# Crystals of space group I-42d: minimum direct gaps

For 11 crystals of space group I-42d, the table gives minimum direct gaps. The values come from PBE calculations run in Quantum ESPRESSO. The calculations start from structures already relaxed with PBEsol. Only the mean atomic mass is not calculated. It is fixed by the formula.

```
crystal  minimum direct gap (eV)  mean atomic mass (u)
SiO2                       5.826                  20.0
MgSiN2                     3.724                  20.1
Ge2SiN4                    2.718                  32.8
AlCuS2                     1.792                  38.7
GaCuS2                     0.864                  49.3
ZnSiAs2                    1.134                  60.8
GaInP2                     1.188                  61.6
Hf2SiN4                    1.722                  63.0
AlInAs2                    0.788                  72.9
La2PbS4                    2.266                  87.6
InAlSb2                    0.578                  96.3
```

- As a rule, the entries with a larger minimum direct gap are those with a lower mean atomic mass.
- La2PbS4 and GaCuS2 go against this: La2PbS4 has the larger minimum direct gap of the two (2.266 eV against 0.864 eV), yet its mean atomic mass is higher, 87.6 u against 49.3 u.
- SiO2 and InAlSb2 mark the two ends of the range in minimum direct gap, with 5.826 eV and 0.578 eV.